## Formation energy, density of states near the Fermi level and basal-plane Drude plasma energy for a set of crystals that contain antimony

For 10 crystals that contain antimony, the formation energy, density of states near the Fermi level and basal-plane Drude plasma energy were calculated with PBEsol, using VASP, and are collected in the table that follows.

| crystal | structure | formation energy (eV/atom) | DOS within 0.2 eV of the Fermi level (states/eV per atom) | basal-plane Drude plasma energy (eV) |
|---|---|---|---|---|
| MgSb2 | I4/mcm | −0.06 | 0.45 | 5.211 |
| Ga2SbP | R-3m | −0.04 | 0.43 | 8.022 |
| CuAuBiSb | P3m1 | −0.02 | 0.39 | 7.654 |
| Ag2AuSb | P-6m2 | 0.12 | 0.34 | 8.686 |
| Ag2AuSb | P-3m1 | 0.10 | 0.33 | 8.163 |
| Cu2Au2SnSb | I4mm | −0.08 | 0.31 | 7.265 |
| InCu2Au2Sb | I4mm | −0.09 | 0.30 | 7.503 |
| AgSbTe2 | R-3m | −0.08 | 0.27 | 3.936 |
| NbGeSb | P4/nmm | −0.42 | 0.26 | 2.268 |
| NaZnSb | P4/nmm | −0.28 | 0.11 | 2.117 |

A general tendency may be observed here: the higher the basal-plane Drude plasma energy, the higher, as a rule, the formation energy. The tendency does not hold in every case. Compare InCu2Au2Sb and MgSb2: the former has the higher basal-plane Drude plasma energy (7.503 eV against 5.211 eV), but its formation energy is lower (−0.09 eV/atom against −0.06 eV/atom). The basal-plane Drude plasma energy is highest for Ag2AuSb (P-6m2), which reaches 8.686 eV, and lowest for NaZnSb, which has 2.117 eV. The 5 crystals that contain gold have a mean basal-plane Drude plasma energy of 7.854 eV, the others one of 4.311 eV.